### Calculated mean nearest-neighbour distance and maximum zone-centre phonon frequency without LO shift for crystals of space group P6_3/mmc

This table gives calculated mean nearest-neighbour distance and maximum zone-centre phonon frequency without LO shift for 11 crystals of space group P6_3/mmc. All values come from SevenNet-l3i5 calculations that we run in SevenNet 0.13.0.

```
crystal,mean nearest-neighbour distance (Å),"max. phonon at Γ, no LO shift (cm⁻¹)"
SiGe3C2,2.26,307
AlPt2,2.59,327
CaRuO3,2.08,738
Na3Bi,3.21,170
RbNiCl3,2.64,280
Ti3Al,2.82,304
LiTlFe2,2.55,379
CoPtSi,2.43,369
Zn2Al2O5,1.94,709
CuInS2,2.27,428
Ta2Al3Pt,2.62,567
```

The mean nearest-neighbour distance ranges from 1.94 Å for Zn2Al2O5 up to 3.21 Å for Na3Bi. The maximum zone-centre phonon frequency without LO shift and the mean nearest-neighbour distance mostly move in opposite directions: a higher maximum zone-centre phonon frequency without LO shift usually comes with a smaller mean nearest-neighbour distance.

The trend breaks for Ta2Al3Pt and SiGe3C2. Although the maximum zone-centre phonon frequency without LO shift of Ta2Al3Pt is higher (567 cm⁻¹, compared with 307 cm⁻¹ for SiGe3C2), the mean nearest-neighbour distance of Ta2Al3Pt is larger (2.62 Å, compared with 2.26 Å). SiGe3C2 and Ti3Al have nearly the same maximum zone-centre phonon frequency without LO shift (307 cm⁻¹ and 304 cm⁻¹), but their mean nearest-neighbour distances differ clearly (2.26 Å and 2.82 Å).